### Calculated shear modulus, density and mean nearest-neighbour distance for crystals that contain beryllium

None of the numbers in this table were measured. They are the shear modulus, density and mean nearest-neighbour distance of 6 crystals that contain beryllium, computed with GFN1-xTB in tblite 0.8.0. Unlike the other columns, the mean atomic mass requires no calculation of the crystal. The formula alone fixes it.

```
crystal	structure	mean atomic mass (u)	shear modulus (GPa)	density (g/cm³)	mean nearest-neighbour distance (Å)
BeTe	NiAs type	68.3	56.64	6.38	2.610
Be4CdTe5	I-4m2	78.6	40.73	5.52	2.449
BeTe	zinc blende	68.3	59.27	5.30	2.405
BeTe	wurtzite	68.3	59.05	5.30	2.404
BeSe	NiAs type	44.0	42.19	4.83	2.474
BeSe	zinc blende	44.0	69.38	4.29	2.227
```

The shear modulus and the mean nearest-neighbour distance are broadly linked in an inverse way, in that crystals with a higher shear modulus mostly show a smaller mean nearest-neighbour distance. The tendency does not hold everywhere. Compared with Be4CdTe5, BeTe (NiAs type) has a higher shear modulus (56.64 GPa against 40.73 GPa) but a larger mean nearest-neighbour distance (2.610 Å against 2.449 Å). The highest shear modulus belongs to BeSe (zinc blende) (69.38 GPa), while Be4CdTe5 has the lowest (40.73 GPa).